Below are the mean nearest-neighbour distance and work function of 9 films that contain zinc. All values come from calculations with PBE in CP2K 2026.2.

\begin{tabular}{lrrrr}
\hline
crystal & crystal structure & film & mean nearest-neighbour distance (Å) & work function (eV) \\
\hline
ZnAl4Cu(101) & – & 8 Å, Zn at the surface & 2.5113 & 4.23 \\
ZnAl4Pd(100) & I422 & 9.3 Å & 2.5445 & 4.00 \\
LiZn(111) & Fd-3m & 10.5 Å & 2.6106 & 3.97 \\
MgSc6Zn2Al3(110) & – & 7 Å, Zn at the surface & 2.9232 & 3.96 \\
Sr2ZnAg3(110) & – & 8 Å, Zn at the surface & 2.9220 & 3.13 \\
Sc2ZnPt(110) & Heusler & 9.3 Å & 2.7408 & 3.73 \\
Zn2Pb3S5(001) & – & 15 Å, Zn at the surface & 2.6444 & 5.37 \\
ZnCdO2(110) & P4/mmm & 4.6 Å & 2.1694 & 4.82 \\
Ba3Zn6Bi2As4(101) & – & 12 Å, Bi at the surface & 2.7306 & 3.66 \\
\hline
\end{tabular}

The largest work function belongs to Zn2Pb3S5(001), at 5.37 eV. The smallest work function belongs to Sr2ZnAg3(110), at 3.13 eV. There is a general trend in the table. When the mean nearest-neighbour distance is larger, the work function is in most cases smaller. The trend does not hold for MgSc6Zn2Al3(110) and Ba3Zn6Bi2As4(101). Although MgSc6Zn2Al3(110) has the larger mean nearest-neighbour distance, 2.9232 Å compared with 2.7306 Å, its work function of 3.96 eV is larger than that of Ba3Zn6Bi2As4(101), 3.66 eV.